**Calculated distance to the site's neighbours and change in volume per atom for indium-doped crystals**

The 10 indium-doped crystals in this table are compared by distance to the site's neighbours and change in volume per atom. The calculations used PET-OMAD-S and were run in UPET.

\begin{tabular}{lrrrr}
\hline
crystal & crystal structure & defect & mean distance to neighbours (Å) & change in volume (\%) \\
\hline
CaPt2 & cubic Laves & In-doped, cell of 24 atoms & 2.691 & 1.730 \\
AuPd2Sn2 & P3m1 & In-doped, cell of 30 atoms & 2.720 & -0.157 \\
AlGa3Sb4 & P-43m & In-doped, cell of 32 atoms & 2.783 & 1.126 \\
ZnCdSn2O6 & R3 & In-doped, cell of 40 atoms & 2.180 & 0.404 \\
Zn2Ge2As3P & C2 & In-doped, cell of 32 atoms & 2.559 & 1.369 \\
CaSi2 & CdI2 type & In-doped, cell of 27 atoms & 2.551 & 2.065 \\
Al2GaP3 & Cm & In-doped, cell of 24 atoms & 2.506 & 1.819 \\
HfC & zinc blende & In-doped, cell of 32 atoms & 2.277 & 0.432 \\
Si3Ge7 & R3m & In-doped, cell of 30 atoms & 2.573 & 1.892 \\
Li2ZnPd4Sn & R-3m & In-doped, cell of 32 atoms & 2.709 & 1.830 \\
\hline
\end{tabular}

The distance to the site's neighbours is largest for In-doped AlGa3Sb4 (2.783 Å) and smallest for In-doped ZnCdSn2O6 (2.180 Å). Here the distance to the site's neighbours and the change in volume per atom do not vary together in any recognizable way. Although the distance to the site's neighbours of In-doped AuPd2Sn2 (2.720 Å) is close to that of In-doped Li2ZnPd4Sn (2.709 Å), the change in volume per atom of In-doped AuPd2Sn2 is -0.157 %, clearly different from the 1.830 % of In-doped Li2ZnPd4Sn.